Lattice parameter a, minimum optical phonon frequency and density of crystals with the half-Heusler structure that contain antimony, calculated values

Here are the lattice parameter a, minimum optical phonon frequency and density of 11 crystals with the half-Heusler structure that contain antimony. None of these values is taken from experiment: each comes from my own MACE-MPA-0 calculation in MACE.

<table>
<tr><th>crystal</th><th>a (Å)</th><th>min. optical phonon at Γ (cm⁻¹)</th><th>density (g/cm³)</th></tr>
<tr><td>TaFeSb</td><td>5.91</td><td>113</td><td>11.562</td></tr>
<tr><td>NbRuSb</td><td>6.18</td><td>186</td><td>8.879</td></tr>
<tr><td>GdNiSb</td><td>6.41</td><td>146</td><td>8.502</td></tr>
<tr><td>TiCoSb</td><td>5.88</td><td>198</td><td>7.450</td></tr>
<tr><td>VFeSb</td><td>5.79</td><td>184</td><td>7.809</td></tr>
<tr><td>LuNiSb</td><td>6.26</td><td>155</td><td>9.641</td></tr>
<tr><td>MnAuSb</td><td>6.47</td><td>112</td><td>9.184</td></tr>
<tr><td>MnPtSb</td><td>6.25</td><td>153</td><td>10.109</td></tr>
<tr><td>MgAgSb</td><td>6.58</td><td>113</td><td>5.915</td></tr>
<tr><td>NbCoSb</td><td>5.95</td><td>161</td><td>8.636</td></tr>
<tr><td>NbFeSb</td><td>5.89</td><td>181</td><td>8.779</td></tr>
</table>

Crystals with a higher minimum optical phonon frequency mostly have a smaller lattice parameter a. I note an exception in LuNiSb and TaFeSb: LuNiSb has the higher minimum optical phonon frequency (155 cm⁻¹, against 113 cm⁻¹ for TaFeSb), while its lattice parameter a of 6.26 Å is larger than the 5.91 Å of TaFeSb. Averaged over the 3 crystals that contain niobium, the minimum optical phonon frequency is 176 cm⁻¹. The remaining crystals average 147 cm⁻¹.